The table lists work function and density of states near the Fermi level for 8 films that contain copper. All values were calculated with PBE+D4 in VASP 6.6.1. Each crystal structure was first relaxed with PBEsol, then used in these calculations.

| crystal | crystal structure | film | work function (eV) | DOS within 0.2 eV of the Fermi level (states/eV per atom) |
|---|---|---|---|---|
| BaInCuH6(110) | F-43m | 8.1 Å | 3.77 | 0.19 |
| CuS(0001) | P6_3/mmc | 13.5 Å | 3.66 | 0.22 |
| Cu3SO2(101) | – | 8 Å, S at the surface | 5.27 | 0.40 |
| Cu3SeO2(101) | – | 8 Å, Se at the surface | 4.88 | 0.42 |
| ZnCuS2(11-20) | P3m1 | 7.3 Å | 5.82 | 0.48 |
| LaInCu2(110) | Heusler | 7.2 Å | 3.14 | 0.64 |
| CuO(101) | – | 8 Å, O at the surface | 5.34 | 0.70 |
| SrCu2N2(110) | P2/m | 12.5 Å | 2.89 | 0.73 |

In this table, density of states near the Fermi level and work function show no clear relation.